Each row is one of 9 point defects in crystals that contain tungsten. The columns hold the density of states near the Fermi level, defect formation energy and outward shift of the neighbours. We calculated them in the unnamed plane-wave code with PBEsol.

```
crystal   crystal structure                                                             defect  DOS within 0.4 eV of the Fermi level (states/eV per atom)  defect formation energy (eV)  mean outward shift of neighbours (Å)
WMoSi4C6               P3m1                          C vacancy (site 2 of 6), cell of 47 atoms                                                        0.3                          1.82                                  0.20
Ru6WMo                P-6m2                   W-on-Ru antisite (site 1 of 2), cell of 24 atoms                                                        0.9                          0.42                                  0.02
Ta3W2                  Fmmm                                 Ta-on-W antisite, cell of 35 atoms                                                        0.9                         -0.09                                  0.01
TaWN2                  Pmm2                                 Ta-on-W antisite, cell of 32 atoms                                                        0.4                         -2.10                                  0.00
WP2                    C2/m                          P vacancy (8-fold site), cell of 35 atoms                                                        0.4                          2.52                                  0.00
RuW                 WC type                                       Ru vacancy, cell of 35 atoms                                                        0.9                          3.19                                 -0.01
W2MoSi6                C2/m                Si vacancy (next to 5 Si and 5 W), cell of 26 atoms                                                        0.3                          3.08                                 -0.02
NbWTe4                    –  Nb-on-Te antisite (next to 2 Nb and 1 W), sheet, cell of 36 atoms                                                        0.5                          2.20                                 -0.04
HfW2            cubic Laves                                        W vacancy, cell of 23 atoms                                                        0.7                          4.13                                 -0.09
```

The C vacancy in WMoSi4C6 has the largest outward shift of the neighbours in the table, at 0.20 Å. The W vacancy in HfW2 has the smallest outward shift of the neighbours, at -0.09 Å. Crystals with a larger outward shift of the neighbours tend to have a lower defect formation energy. Compare the C vacancy in WMoSi4C6 with the Ta-on-W antisite in TaWN2. The outward shift of the neighbours is 0.20 Å for the C vacancy in WMoSi4C6 and 0.00 Å for the Ta-on-W antisite in TaWN2. By the tendency, you would expect the opposite of what we find: the defect formation energy of the C vacancy in WMoSi4C6 is higher, 1.82 eV against -2.10 eV. The 3 crystals that contain molybdenum have a mean outward shift of the neighbours of 0.07 Å. For the others the mean is -0.02 Å.

All defects here are neutral, and their energies refer to atoms exchanged with the pure elements.